Results for crystals of space group Pm that contain oxygen: density and mean nearest-neighbour distance

Using VASP with PBEsol, we computed the density and mean nearest-neighbour distance of 10 crystals of space group Pm that contain oxygen. The table gives the values. The mean atomic mass in the table was taken from the formula, not calculated.

| crystal | density (g/cm³) | mean nearest-neighbour distance (Å) | mean atomic mass (u) |
|---|---|---|---|
| Zn2CdSnO4 | 6.55 | 2.0337 | 53.2 |
| HfTiNb2O8 | 6.48 | 1.9978 | 45.0 |
| NbVRu2O8 | 6.21 | 1.9171 | 39.5 |
| ZnCdCu2O4 | 6.14 | 1.9740 | 46.1 |
| Zn2AlGa2InO8 | 5.84 | 1.9401 | 38.6 |
| CaZn2CdO4 | 5.29 | 2.0347 | 43.4 |
| MgZn2SnO4 | 5.24 | 1.9957 | 42.2 |
| Sc3AlO6 | 3.74 | 1.9843 | 25.8 |
| K2Y2S3O | 3.28 | 2.6237 | 46.0 |
| K2S3N2O3 | 2.05 | 1.7144 | 25.0 |

The largest mean nearest-neighbour distance in the table was found for K2Y2S3O, at 2.6237 Å. The smallest mean nearest-neighbour distance was that of K2S3N2O3, at 1.7144 Å. There was a general trend in the table for the mean atomic mass to be higher when the mean nearest-neighbour distance was larger.

The trend did not hold for CaZn2CdO4 and ZnCdCu2O4: CaZn2CdO4 had the larger mean nearest-neighbour distance (2.0347 Å, against 1.9740 Å for ZnCdCu2O4), but its mean atomic mass, 43.4 u, was lower than that of ZnCdCu2O4, 46.1 u. Sc3AlO6 and NbVRu2O8 also went against the trend: Sc3AlO6 had the larger mean nearest-neighbour distance (1.9843 Å against 1.9171 Å), yet its mean atomic mass was lower than that of NbVRu2O8 (25.8 u against 39.5 u). ZnCdCu2O4 and Sc3AlO6 had nearly the same mean nearest-neighbour distance (1.9740 Å and 1.9843 Å) but clearly different mean atomic masses (46.1 u and 25.8 u).

Whether all of these crystals can actually be made was not shown by the calculations, and some exist only on paper.